# Point defects in crystals that contain magnesium: maximum gap near the Fermi level and change in volume per atom

The following table holds calculated maximum gap near the Fermi level and change in volume per atom for 8 point defects in crystals that contain magnesium. We run all calculations with PBE in the unnamed code.

| crystal | crystal structure | defect | max. gap near the Fermi level (eV) | change in volume (%) |
|---|---|---|---|---|
| Mg2Zn3O5 | Imm2 | In-doped, cell of 30 atoms | 1.087 | 2.936 |
| MgZnSiGeO6 | R3 | Cd-doped, cell of 40 atoms | 3.029 | 2.585 |
| MgS | rock salt | 12.5% As | 1.620 | 2.552 |
| MgGa2O4 | Imma | Sn-doped, cell of 56 atoms | 2.010 | 2.037 |
| MgZn4O5 | R3m | 8.33% Ga | 0.728 | 0.753 |
| MgZn3O4 | Cm | Mn-doped, cell of 32 atoms | 0.456 | 0.567 |
| Mg3SbAs | Pmm2 | Li-doped, cell of 30 atoms | 0.337 | -1.177 |
| MgHfSi2O7 | C2 | Al-doped, cell of 44 atoms | 4.605 | -1.589 |

Of all crystals in the table, In-doped Mg2Zn3O5 has the largest change in volume per atom (2.936 %) and Al-doped MgHfSi2O7 the smallest (-1.589 %). Sorting by change in volume per atom does not bring the maximum gap near the Fermi level values into any clear order.